We consider here 9 films with (100) faces, whose electron affinity, minimum direct gap and ionisation energy were computed with r2SCAN in the unnamed code and are listed in the table that follows.

| crystal | crystal structure | film | electron affinity (eV) | minimum direct gap (eV) | ionisation energy (eV) |
|---|---|---|---|---|---|
| BiVO4(100) | I4_1/amd | 3.7 Å | 4.0 | 3.680 | 7.721 |
| Ga2O3(100) | Pbcn | 3.7 Å | 4.4 | 2.499 | 6.841 |
| AlGa2N3(100) | Imm2 | 9.5 Å | 3.5 | 2.502 | 5.917 |
| ZnCd2Te3(100) | Imm2 | 6.7 Å | 3.5 | 1.990 | 5.485 |
| HfO2(100) | P4_2/nmc | 9.0 Å | 1.6 | 3.833 | 5.295 |
| Ga2In3As5(100) | Imm2 | 6.3 Å | 4.5 | 0.910 | 5.211 |
| CuSbS2(100) | Pnma | 15.0 Å | 4.8 | 0.675 | 5.098 |
| Zn4TeSe2S(100) | I-42m | 8.5 Å | 3.8 | 0.979 | 4.694 |
| Cu2SnTe3(100) | Imm2 | 4.3 Å | 4.2 | 0.459 | 4.663 |

Taken as a whole, the table shows the minimum direct gap increasing with the ionisation energy, albeit not in every case. Compare Ga2O3(100) with HfO2(100). With 6.841 eV against 5.295 eV, Ga2O3(100) has a higher ionisation energy, yet its minimum direct gap of 2.499 eV is smaller than the 3.833 eV of HfO2(100).

The extremes of ionisation energy are found in BiVO4(100) (7.721 eV) and Cu2SnTe3(100) (4.663 eV). Those crystals that contain oxygen, 3 in number, average 6.619 eV in ionisation energy, whereas the rest average 5.178 eV.